## Calculated effective electron mass, band gap and effective hole mass for crystals of space group Amm2 that contain oxygen

This page lists the effective electron mass, band gap and effective hole mass of 10 crystals of space group Amm2 that contain oxygen. I calculated all values with mBJ in VASP. The crystal structures were relaxed with PBEsol before these calculations.

| crystal | electron mass (mₑ) | band gap (eV) | hole mass (mₑ) |
|---|---|---|---|
| Mg3ZnS3O | 0.4 | 3.7 | 0.660 |
| Mg3ZnSO3 | 0.4 | 3.0 | 0.684 |
| ZrHfSn2Pb4O12 | 0.5 | 3.4 | 0.754 |
| Hf2TlSbO6 | 0.4 | 3.6 | 0.809 |
| SrCaTi2O6 | 0.8 | 3.1 | 1.429 |
| Cd2SeSO8 | 0.6 | 5.1 | 1.957 |
| Ba2ScNbO6 | 1.4 | 2.1 | 1.957 |
| Mg2SeSO8 | 0.9 | 6.0 | 2.622 |
| TaSbO5 | 0.5 | 2.5 | 2.634 |
| Na2CuAuO4 | 1.7 | 1.6 | 2.667 |

Effective hole mass ranges from 0.660 mₑ for Mg3ZnS3O up to 2.667 mₑ for Na2CuAuO4. I see a general tendency for a larger effective electron mass to go with a larger effective hole mass. One exception is SrCaTi2O6: its effective electron mass is larger than that of TaSbO5 (0.8 mₑ against 0.5 mₑ), yet its effective hole mass is smaller (1.429 mₑ against 2.634 mₑ). Whether these crystals can all be made is outside what the calculations show, and a few of them exist only on paper.